### Phosphorus-doped crystals: change in volume per atom, distance to the site's neighbours and maximum gap near the Fermi level

Here are 7 phosphorus-doped crystals with their change in volume per atom, distance to the site's neighbours and maximum gap near the Fermi level. These values come from r2SCAN calculations run in VASP 6.6.1.

| crystal | crystal structure | defect | change in volume (%) | mean distance to neighbours (Å) | max. gap near the Fermi level (eV) |
|---|---|---|---|---|---|
| Mg2Si | antifluorite | P-doped, cell of 24 atoms | -1.000 | 2.777 | 0.25 |
| ZnCd3Te3Se | R3m | P-doped, cell of 32 atoms | -2.379 | 2.404 | 1.00 |
| AlAs | zinc blende | P-doped, cell of 32 atoms | -0.696 | 2.391 | 1.77 |
| Zn3Se2S | P3m1 | P-doped, cell of 24 atoms | 0.047 | 2.321 | 1.98 |
| Zn2SeS | P-4m2 | P-doped, cell of 32 atoms | 0.014 | 2.304 | 2.03 |
| Na3SbO4 | P-43n | P-doped, cell of 32 atoms | -3.376 | 1.555 | 2.87 |
| NiN2O6 | Pa-3 | P-doped, cell of 36 atoms | 3.318 | 1.469 | 2.84 |

The largest maximum gap near the Fermi level in the table belongs to P-doped Na3SbO4 (2.87 eV). The smallest belongs to P-doped Mg2Si (0.25 eV). As a rough rule, crystals with a larger maximum gap near the Fermi level here tend to have a smaller distance to the site's neighbours, though not in every case. P-doped Na3SbO4 and P-doped NiN2O6 go against the trend. The maximum gap near the Fermi level is larger for P-doped Na3SbO4 (2.87 eV versus 2.84 eV), but the distance to the site's neighbours of P-doped Na3SbO4 (1.555 Å) is larger than that of P-doped NiN2O6 (1.469 Å).